Calculations with HSE06@PBE in GPAW 26.7.0 give the maximum atomic spin moment and gap between filled and empty levels of the 16 point defects in crystals that contain bromine listed below. All calculations start from structures that had been relaxed with r2SCAN.

```
crystal      crystal structure                              defect  max. spin moment of an atom (μB)  gap between filled and empty levels (eV)
Li6BrClO2               P4/mmm        Br vacancy, cell of 39 atoms                              0.01                                     1.016
LiBr                 rock salt        Br vacancy, cell of 53 atoms                              0.01                                     1.065
SrHBr                   P4/nmm        Br vacancy, cell of 23 atoms                              0.02                                     0.744
CaBr2                 P4_2/mnm        Br vacancy, cell of 23 atoms                              0.03                                     0.959
K2BrClO6                   R3m          Se-doped, cell of 40 atoms                              0.13                                     1.359
KBr                  CsCl type    H interstitial, cell of 33 atoms                              0.20                                     2.705
Sr2BrN                    R-3m           C-doped, cell of 28 atoms                              0.20                                     1.393
Mg4AsBr3Cl2              P-62m          Se-doped, cell of 30 atoms                              0.21                                     1.464
CsCdBr3               P6_3/mmc          In-doped, cell of 30 atoms                              0.23                                     0.808
Ca2Br3Cl                    Pm          Bi-doped, cell of 24 atoms                              0.32                                     1.677
Li3BrCl2                  Immm          Te-doped, cell of 30 atoms                              0.32                                     1.577
BaBrF                   P4/nmm          Se-doped, cell of 24 atoms                              0.34                                     1.498
BaBr2                     Pnma          Se-doped, cell of 24 atoms                              0.34                                     1.689
Cs2PtBr6                 Fm-3m        Br vacancy, cell of 35 atoms                              0.42                                     1.511
SrBrF                   P4/nmm           S-doped, cell of 24 atoms                              0.44                                     2.003
ZnH8Br2N4                 C2/m  N-on-Br antisite, cell of 30 atoms                              0.64                                     3.246
```

Of all entries, the N-on-Br antisite in ZnH8Br2N4 shows the largest gap between filled and empty levels and the Br vacancy in SrHBr the smallest gap between filled and empty levels. The gap between filled and empty levels and the maximum atomic spin moment tend to rise together: a larger gap between filled and empty levels usually comes with a larger maximum atomic spin moment. Compare the H interstitial in KBr with Se-doped BaBrF: a larger gap between filled and empty levels for the H interstitial in KBr (2.705 eV against 1.498 eV) comes with a smaller maximum atomic spin moment (0.20 μB against 0.34 μB).